# Crystals of two elements: effective electron mass and lattice thermal conductivity at 300 K

The table lists the effective electron mass and lattice thermal conductivity at 300 K of 14 crystals of two elements, calculated with PBEsol in VASP.

```
crystal            electron mass (mₑ)  lattice thermal conductivity at 300 K (W/(m K))
FeSe2 (Pnnm)                    1.257                                               30
OsP2 (Pnnm)                     0.743                                               44
Si3C5 (P-43m)                   0.580                                              233
TiC (zinc blende)               0.520                                               61
GeO2 (I-42d)                    0.494                                               10
Al2O3 (Cmc2_1)                  0.443                                               26
CdF2 (fluorite)                 0.369                                                4
AlN (zinc blende)               0.367                                              285
BeS (zinc blende)               0.358                                              183
FeS2 (Pa-3)                     0.337                                               49
RuS2 (Pa-3)                     0.335                                               36
AlAs (wurtzite)                 0.298                                               58
MgS (P6_3mc)                    0.254                                               23
Al2Se3 (R-3c)                   0.100                                                6
```

No consistent trend connects the lattice thermal conductivity at 300 K with the effective electron mass in the table. Of all the entries, FeSe2 has the largest effective electron mass, at 1.257 mₑ. The smallest is that of Al2Se3, at 0.100 mₑ.